The following table summarizes calculated maximum gap near the Fermi level, maximum shift of a host atom and outward shift of the neighbours for 8 point defects in crystals that contain carbon. The calculations employed PBEsol as implemented in VASP 6.6.1.

| crystal | crystal structure | defect | max. gap near the Fermi level (eV) | max. shift of a host atom (Å) | mean outward shift of neighbours (Å) |
|---|---|---|---|---|---|
| Si3C3N8 | Pm | Si-on-C antisite (site 1 of 3), cell of 42 atoms | 2.3 | 0.2 | 0.2 |
| KLaC4 | C2 | La vacancy, cell of 23 atoms | 2.1 | 1.3 | 0.0 |
| TiSi4C5 | R3m | Si vacancy (site 1 of 4), cell of 39 atoms | 0.8 | 0.4 | 0.3 |
| SiC | P3m1 | C vacancy (site 5 of 5), cell of 39 atoms | 0.7 | 0.0 | 0.0 |
| VGaC2 | R3m | V-on-Ga antisite, cell of 28 atoms | 0.7 | 0.1 | -0.1 |
| Si5SnC6 | P3m1 | C-on-Si antisite (site 4 of 5), cell of 48 atoms | 0.5 | 0.3 | -0.2 |
| TiSiC2 | P6_3mc | Si-on-C antisite (next to 3 Si and 1 Ti), cell of 32 atoms | 0.3 | 0.7 | 0.3 |
| Si4SnC5 | P3m1 | Si-on-C antisite (site 4 of 5), cell of 40 atoms | 0.3 | 0.3 | 0.2 |

A comparison of the maximum shift of a host atom with the maximum gap near the Fermi level yields no discernible pattern across this set.